**Results for point defects in crystals that contain oxygen: change in volume per atom and substitution energy**

Here we have 12 point defects in crystals that contain oxygen. Their change in volume per atom and substitution energy were computed with PET-MAD-S 1.6+D3(BJ), using UPET.

| crystal | crystal structure | defect | change in volume (%) | substitution energy (eV) |
|---|---|---|---|---|
| MgZnO2 | Amm2 | Sb-doped, cell of 24 atoms | 7.07 | 4.699 |
| SnO2 | P4_2/mnm | Te-doped, cell of 24 atoms | 2.41 | 3.761 |
| Ba2TiSnO6 | Fm-3m | In-doped, cell of 40 atoms | 0.99 | 1.526 |
| Li2NbBiO6 | R-3 | Ti-doped, cell of 40 atoms | −0.35 | 1.292 |
| GaInO3 | P6_3/mmc | Ge-doped, cell of 30 atoms | −0.14 | 1.087 |
| YNbO4 | P2/c | Sc-doped, cell of 24 atoms | −2.55 | 0.990 |
| MgTa2O6 | P4_2/mnm | Nb-doped, cell of 36 atoms | 0.04 | 0.857 |
| LiNbO2 | P6_3/mmc | V-doped, cell of 32 atoms | −1.79 | 0.361 |
| Ba2SrZr3O9 | P4/mmm | La-doped, cell of 30 atoms | −0.56 | 0.355 |
| YAlO3 | Imma | La-doped, cell of 40 atoms | 0.97 | 0.274 |
| Sr2HfSnO6 | I4/m | Al-doped, cell of 40 atoms | −2.17 | −1.841 |
| Ba2HfPbO6 | Fm-3m | Ta-doped, cell of 40 atoms | −1.52 | −7.884 |

At one end of the substitution energy range we find Sb-doped MgZnO2 with 4.699 eV, and at the other end Ta-doped Ba2HfPbO6 with −7.884 eV. If you compare crystals two at a time, the one with the larger change in volume per atom mostly also has the higher substitution energy. Look at La-doped YAlO3 and Sc-doped YNbO4 to see that the rule is not strict: La-doped YAlO3 has a larger change in volume per atom (0.97 % against −2.55 %), but a lower substitution energy (0.274 eV against 0.990 eV). The same thing happens with Nb-doped MgTa2O6 and Ti-doped Li2NbBiO6. Here Nb-doped MgTa2O6 has the larger change in volume per atom, 0.04 % against −0.35 %, yet its substitution energy is lower: 0.857 eV for Nb-doped MgTa2O6 and 1.292 eV for Ti-doped Li2NbBiO6. Averaged over the 3 crystals that contain barium, the substitution energy is −2.001 eV, compared with 1.276 eV for the rest. We treat neutral defects only, with energies given for exchange of atoms with the pure elements.